### Band gaps for a set of crystals that contain carbon

The values of band gaps below were calculated, not measured. They cover 8 crystals that contain carbon and were obtained with PW91 in PySCF 2.15.1. These calculations start from structures already relaxed with PBE. The formula of each crystal fixes its mean atomic mass. The calculations play no part in it.

```json
[
  {"crystal": "SnC (zinc blende)", "band gap (eV)": 1.3, "mean atomic mass (u)": 65},
  {"crystal": "SiGeCSO (Cc)", "band gap (eV)": 2.3, "mean atomic mass (u)": 32},
  {"crystal": "Ti2CN (Pmm2)", "band gap (eV)": 0.0, "mean atomic mass (u)": 30},
  {"crystal": "Si3C (P3m1)", "band gap (eV)": 0.0, "mean atomic mass (u)": 24},
  {"crystal": "WC2 (P6_222)", "band gap (eV)": 0.0, "mean atomic mass (u)": 69},
  {"crystal": "Si2CSO (Cc)", "band gap (eV)": 2.7, "mean atomic mass (u)": 23},
  {"crystal": "Ge2CSO (Cc)", "band gap (eV)": 1.5, "mean atomic mass (u)": 41},
  {"crystal": "Si4SnC5 (P3m1)", "band gap (eV)": 1.0, "mean atomic mass (u)": 29}
]
```

The 3 crystals that contain sulfur have a mean band gap of 2.2 eV. The others average 0.5 eV. No clear pattern links the mean atomic mass to the band gap in this set.